## Effective electron mass, density, volume per atom and effective hole mass for a set of crystals that contain hafnium

Below are calculated values of effective electron mass, density, volume per atom and effective hole mass for 8 crystals that contain hafnium. The calculations used r2SCAN+D3(BJ) in GPAW.

| crystal | structure | electron mass (mₑ) | density (g/cm³) | volume per atom (Å³) | hole mass (mₑ) |
|---|---|---|---|---|---|
| Hf3Se5S | R3 | 0.51 | 7.2 | 24.611 | 0.343 |
| Hf2Se3S | Pm | 0.50 | 7.1 | 24.383 | 0.292 |
| HfSeS | P2/m | 0.47 | 6.8 | 23.706 | 0.296 |
| HfSnS4 | P3m1 | 0.57 | 5.2 | 22.758 | 0.924 |
| Hf3SeS5 | R3 | 0.60 | 6.3 | 22.752 | 0.727 |
| ZrHfS4 | P3m1 | 0.72 | 4.8 | 22.735 | 0.816 |
| HfSnS4 | P-3m1 | 0.47 | 5.2 | 22.598 | 0.892 |
| HfTiS4 | P3m1 | 1.03 | 4.7 | 21.030 | 0.692 |

The density ranges from 4.7 g/cm³ for HfTiS4 to 7.2 g/cm³ for Hf3Se5S. Crystals with a higher density mostly have a larger volume per atom as well. The tendency has exceptions. Compare Hf3SeS5 with HfSnS4 (P3m1). The density of Hf3SeS5 is higher, at 6.3 g/cm³ versus 5.2 g/cm³. Its volume per atom, at 22.752 Å³ versus 22.758 Å³, is smaller all the same. Density equals the mean atomic mass divided by the volume per atom. With mass in u and volume in Å³, multiplying by 1.6605 gives g/cm³. The mean density is 6.8 g/cm³ for the 4 crystals that contain selenium. It is 5.0 g/cm³ for the remaining ones.